# Band gap and ionisation energy in films with (010) faces

I ran PBE calculations in GPAW on 15 films with (010) faces to get their band gap and ionisation energy. The table gives the results. The crystal structures were relaxed beforehand with PBEsol, not with the method used here.

```
crystal            crystal structure    film  band gap (eV)  ionisation energy (eV)
Ga2AsN(010)                       Cm  16.0 Å            1.1                   5.140
GaCuSeS(010)                      Cc  11.5 Å            1.2                   5.201
PbF2(010)                       Pnma   7.7 Å            4.4                   6.345
Al2SiGeO7(010)                    Cm  11.8 Å            2.8                   6.994
Sc2Ge2Te3Se2(010)                 Cm  11.4 Å            0.9                   4.676
Ga2InP3(010)                    Imm2  11.8 Å            0.9                   5.226
AlGa2Sb3(010)                   Imm2  19.5 Å            0.6                   4.428
ZnCd3HgTe5(010)                   Cm   9.1 Å            1.4                   5.134
Li2AgCl3(010)                   Immm  10.5 Å            3.0                   5.633
LiC(010)                        Immm   4.8 Å            3.6                   5.771
AlBN2(010)                    Pmc2_1  10.0 Å            2.1                   5.234
In3Sb2P(010)                    Imm2   6.7 Å            0.3                   4.759
PbCl2(010)                      Pnma   6.7 Å            2.8                   7.213
In3SbAsP(010)                   Imm2  10.9 Å            0.5                   4.640
BaH2(010)                       Pnma   4.1 Å            2.7                   4.142
```

There is a tendency for the ionisation energy to be higher in crystals whose band gap is larger, but it does not hold for every pair. BaH2(010) does not fit this: its band gap is larger than that of Ga2InP3(010) (2.7 eV against 0.9 eV), yet its ionisation energy is lower (4.142 eV against 5.226 eV). I get a mean ionisation energy of 4.609 eV for the 3 crystals that contain antimony and 5.559 eV for the remaining ones. PbCl2(010) has the highest ionisation energy in the table, 7.213 eV, and BaH2(010) the lowest, 4.142 eV.